### Table of minimum direct gaps for crystals of four elements

Using G0W0@PBE as implemented in VASP, the minimum direct gaps of 16 crystals of four elements were calculated. The results are shown below. All structures used here had first been relaxed with r2SCAN. The mean atomic mass is included for comparison. It follows from the formula and was not calculated.

```
crystal     structure  mean atomic mass (u)  minimum direct gap (eV)
GaAu2BiO4       P-3m1                  92.1                     1.76
Ti2NiPtGe2      P-4m2                  82.5                     0.93
Zn4TeSe2S        P3m1                  72.4                     1.22
CaTiPb2O6        P4mm                  59.8                     2.47
Ba2TiSnO6       Fm-3m                  53.7                     4.61
Y2TaNbO8           P2                  48.3                     5.62
LaYMgO4          I4mm                  45.2                     4.42
Sr2TiSnO6      P4/mmm                  43.8                     4.76
InTlB2O6          R-3                  43.7                     3.81
HfSi2SnO8        Immm                  40.1                     4.60
K2NaRhF6        Fm-3m                  31.8                     5.86
Si2GeSnO8         P-1                  31.3                     4.82
SrTiAl2O6         R32                  28.5                     3.50
ScAl2GaO6       P-3m1                  26.5                     5.47
Al2GaB3N6        P3m1                  20.0                     5.28
NaCNO             R3m                  16.3                     7.90
```

NaCNO shows the largest minimum direct gap in the table (7.90 eV), while the smallest belongs to Ti2NiPtGe2 (0.93 eV). The mean atomic mass and the minimum direct gap tend to move in opposite directions: a higher mean atomic mass usually comes with a smaller minimum direct gap. Not every pair follows the pattern. For Y2TaNbO8 and SrTiAl2O6, the mean atomic masses are 48.3 u and 28.5 u, so Y2TaNbO8 has the higher mean atomic mass, yet the minimum direct gaps are 5.62 eV and 3.50 eV, and the minimum direct gap of Y2TaNbO8 is the larger one. The calculations say nothing about whether all of these crystals can be made. A number of them are known only in theory.